The table below gives the density and maximum zone-centre phonon frequency without LO shift of 11 crystals that contain oxygen, calculated with SevenNet-l3i5 in SevenNet 0.13.0.

| crystal | structure | density (g/cm³) | max. phonon at Γ, no LO shift (cm⁻¹) |
|---|---|---|---|
| HfIrRu2O8 | P2/m | 8.58 | 742 |
| Hf2Ti3O10 | R-3m | 7.29 | 649 |
| Zn6WO8 | Fm-3m | 7.03 | 614 |
| GaInO3 | R3c | 6.71 | 604 |
| LaLuY2O6 | I-42m | 6.49 | 777 |
| Zr2GePbO6 | P4/mmm | 6.36 | 791 |
| W3TeO12 | Pmm2 | 6.30 | 987 |
| Sr2ZrSnO6 | Amm2 | 5.58 | 742 |
| SrAl2SnO6 | I-42m | 5.58 | 740 |
| Mg2ScNbO6 | P4/mmm | 3.64 | 793 |
| Ca3MgO4 | P4/mmm | 3.29 | 563 |

- The maximum zone-centre phonon frequency without LO shift runs from 563 cm⁻¹ for Ca3MgO4 up to 987 cm⁻¹ for W3TeO12.
- In this table there is no clear relation between maximum zone-centre phonon frequency without LO shift and density.
- HfIrRu2O8 and SrAl2SnO6 have nearly the same maximum zone-centre phonon frequency without LO shift, 742 cm⁻¹ and 740 cm⁻¹, but clearly different densities: 8.58 g/cm³ and 5.58 g/cm³.